# Table of electron affinity and surface energy for films that contain barium

This table covers 13 films that contain barium. Their electron affinity and surface energy were obtained from calculations with PBE in VASP.

| crystal | crystal structure | film | electron affinity (eV) | surface energy (J/m²) |
|---|---|---|---|---|
| Ba2ScTaS6(11-20) | R-3 | 3.5 Å | 5.344 | 0.736 |
| BaAu2PbO4(010) | C2/m | 3.8 Å | 4.890 | 0.290 |
| Ba2AgAuBi2(11-20) | P-6m2 | 10.0 Å | 3.225 | 0.530 |
| BaAl2Si2(010) | Pnma | 4.3 Å | 3.196 | 0.775 |
| Ba2YTaO6(110) | Fm-3m | 9.0 Å | 3.048 | 1.273 |
| Ba3Cd2Sb4(010) | C2/m | 4.9 Å | 2.754 | 0.490 |
| Ba2LaTaO6(010) | C2/m | 6.1 Å | 2.391 | 0.906 |
| BaSrHf2O6(100) | I-42m | 8.8 Å | 2.280 | 1.179 |
| BaAl2P2(11-20) | P6_3/mmc | 4.0 Å | 2.242 | 0.457 |
| BaSe(110) | rock salt | 14.1 Å | 2.165 | 0.588 |
| BaPbSeS(11-20) | R3m | 9.0 Å | 2.162 | 0.362 |
| BaLi4N2(110) | I4_1/amd | 4.1 Å | 2.051 | 1.064 |
| Ba2TiO4(001) | I4/mmm | 13.5 Å | 1.365 | 0.339 |

The surface energy does not follow the electron affinity in any evident manner here.